## Crystals that contain arsenic: calculated band gaps

For 9 crystals that contain arsenic, the band gaps were computed with revPBE. The program used was Elk. The table summarises the results. The geometry of each crystal was fixed in advance by a relaxation with PBEsol. Only the mean atomic mass is not a calculated quantity here, as it follows from the formula.

| crystal | structure | band gap (eV) | mean atomic mass (u) |
|---|---|---|---|
| Al2AsP | P-4m2 | 1.293 | 40 |
| BAs | zinc blende | 1.200 | 43 |
| AlAs | wurtzite | 1.776 | 51 |
| AlGa3As2P2 | P-4m2 | 1.305 | 56 |
| Al4SbAs3 | Amm2 | 0.845 | 57 |
| Ga2AsP | P-4m2 | 1.207 | 61 |
| Y4As2S3 | P-6m2 | 0.000 | 67 |
| GaAs | zinc blende | 0.584 | 72 |
| AlGa3Sb2As2 | P-4m2 | 0.440 | 79 |

Of the crystals in the table, AlAs has the largest band gap, 1.776 eV, and Y4As2S3 has the smallest, 0.000 eV. There is a general tendency for the band gap to be smaller where the mean atomic mass is higher. The trend does not hold for AlAs and Al2AsP. Although the mean atomic mass of AlAs is higher (51 u compared with 40 u), its band gap of 1.776 eV is larger than the 1.293 eV of Al2AsP.